**Crystals of space group P-6m2 that contain ruthenium: elastic constant C44 and Young's modulus**

The table covers 8 crystals of space group P-6m2 that contain ruthenium. Their elastic constant C44 and Young's modulus were not measured but calculated, using SevenNet-l3i5 as implemented in SevenNet.

| crystal | C44 (GPa) | Young's modulus (GPa) |
|---|---|---|
| Co5CuRu | 67.6 | 191 |
| Ni5CuRu | 46.8 | 167 |
| Al2Co3Ru3 | 37.2 | 97 |
| YGaRu3Bi | 42.8 | 94 |
| Al5CuRu | 30.1 | 89 |
| CoPd2RuGe2 | 19.9 | 68 |
| Al3Cu3Ru2 | 6.4 | 55 |
| GaRu6Sn | 11.0 | 46 |

At the two ends of the range of Young's modulus stood Co5CuRu with 191 GPa and GaRu6Sn with 46 GPa. Where the Young's modulus was higher, the elastic constant C44 was mostly higher too. Not every pair followed it. Al2Co3Ru3 had a higher Young's modulus than YGaRu3Bi (97 GPa against 94 GPa), but an elastic constant C44 of 37.2 GPa, which was lower than the 42.8 GPa of YGaRu3Bi. The 4 crystals that contain copper had a mean Young's modulus of 126 GPa, the others one of 76 GPa.